Listed below are 8 point defects in crystals that contain fluorine with their maximum gap near the Fermi level and distance to the site's neighbours. All values were calculated with r2SCAN, using the unnamed plane-wave code.

| crystal | crystal structure | defect | max. gap near the Fermi level (eV) | mean distance to neighbours (Å) |
|---|---|---|---|---|
| RbMgF3 | cubic perovskite | 12.5% Sr | 8.0 | 2.7565 |
| CaF2 | fluorite | 6.25% Ba | 7.9 | 2.5678 |
| BaMgF4 | Cmc2_1 | 6.25% Cl | 6.9 | 2.3424 |
| MgF2 | rutile | H-doped, cell of 24 atoms | 6.9 | 1.9637 |
| ZnSnF6 | R-3 | Ga-doped, cell of 32 atoms | 4.7 | 1.9045 |
| MnSb2F12 | – | 16.7% Sn, sheet | 3.0 | 1.9915 |
| LiAuF6 | R-3 | Ni-doped, cell of 32 atoms | 1.8 | 1.7597 |
| Ba2CuO2F | R-3m | Ni-doped, cell of 42 atoms | 1.3 | 1.7572 |

The tendency is for the maximum gap near the Fermi level to be larger in crystals whose distance to the site's neighbours is larger. Not every pair follows the tendency. MnSb2F12 with 16.7% Sn has a larger distance to the site's neighbours than H-doped MgF2 (1.9915 Å and 1.9637 Å), but its maximum gap near the Fermi level is smaller (3.0 eV and 6.9 eV). At the top of the range in maximum gap near the Fermi level stands RbMgF3 with 12.5% Sr, with 8.0 eV. At the bottom stands Ni-doped Ba2CuO2F, with 1.3 eV. Taking the 3 crystals that contain magnesium, the maximum gap near the Fermi level averages 7.3 eV, against 3.7 eV for the remainder. H-doped MgF2 (1.9637 Å) and MnSb2F12 with 16.7% Sn (1.9915 Å) are close in distance to the site's neighbours, yet their maximum gap near the Fermi level values, 6.9 eV and 3.0 eV, differ clearly.